Using SIESTA 5.4.2 with PBE, I calculated the mean nearest-neighbour distance and minimum direct gap of 14 single layers that contain oxygen, and these are the values.

| crystal | mean nearest-neighbour distance (Å) | minimum direct gap (eV) |
|---|---|---|
| CrWO6 | 1.72 | 1.29 |
| CdSn5O6 | 2.23 | 1.90 |
| GeO | 2.13 | 2.10 |
| ZnSn2O3 | 2.16 | 2.23 |
| MgSn2O3 | 2.15 | 2.35 |
| PbO | 2.38 | 2.44 |
| SnPbO2 | 2.31 | 2.51 |
| InClO | 2.32 | 2.61 |
| SrBi2O4 | 2.19 | 2.72 |
| ZnSn5O6 | 2.18 | 2.76 |
| CdSnO2 | 2.24 | 2.77 |
| MgSn5O6 | 2.18 | 2.79 |
| MgSnO2 | 2.09 | 3.25 |
| ZnWO4 | 1.87 | 3.58 |

In this table I see no clear relation between the mean nearest-neighbour distance and the minimum direct gap. At the top of the range in mean nearest-neighbour distance is PbO with 2.38 Å, at the bottom CrWO6 with 1.72 Å.